# Computed net spin moment per atom and work function of films with (111) faces that contain nickel

The table lists the net spin moment per atom and work function of 15 films with (111) faces that contain nickel, which we calculate with PBEsol in Quantum ESPRESSO 7.5.

| crystal | crystal structure | film | net moment per atom (μB) | work function (eV) |
|---|---|---|---|---|
| Fe2Ni3Pt3(111) | – | 8 Å, Pt at the surface | 1.08 | 5.459 |
| Ni2Cu3(111) | – | 10 Å, Ni at the surface | 0.12 | 5.272 |
| Mn2Ni3Pd3(111) | – | 8 Å, Pd at the surface | 1.17 | 5.197 |
| Ni(111) | fcc | 6.0 Å | 0.74 | 5.191 |
| Mn4Ni4N(111) | – | 8 Å, Ni at the surface | 0.05 | 5.187 |
| FeNi3(111) | – | 8 Å, Ni at the surface | 1.21 | 5.181 |
| Fe3Ni(111) | Cu3Au type | 10.0 Å | 1.96 | 5.122 |
| Mn2Co3Ni3(111) | – | 8 Å, Co at the surface | 1.68 | 5.110 |
| GaNi3(111) | Cu3Au type | 4.1 Å | 0.30 | 4.979 |
| Ni3Cu2Au3(111) | – | 9 Å, Ni at the surface | 0.23 | 4.957 |
| MnNi3(111) | Cu3Au type | 8.1 Å | 1.29 | 4.952 |
| Ni2Rh3(111) | – | 11 Å, Ni at the surface | 0.32 | 4.938 |
| Ni2Au(111) | – | 7 Å, Ni at the surface | 0.46 | 4.880 |
| V2Ni3Si4(111) | – | 9 Å, V at the surface | 0.29 | 4.007 |
| Ti4V2Ni3(111) | – | 10 Å, V at the surface | 0.52 | 3.894 |

We find no clear link between the net spin moment per atom and the work function in this set. Of all entries, Fe2Ni3Pt3(111) has the largest work function, at 5.459 eV, and Ti4V2Ni3(111) has the smallest, at 3.894 eV.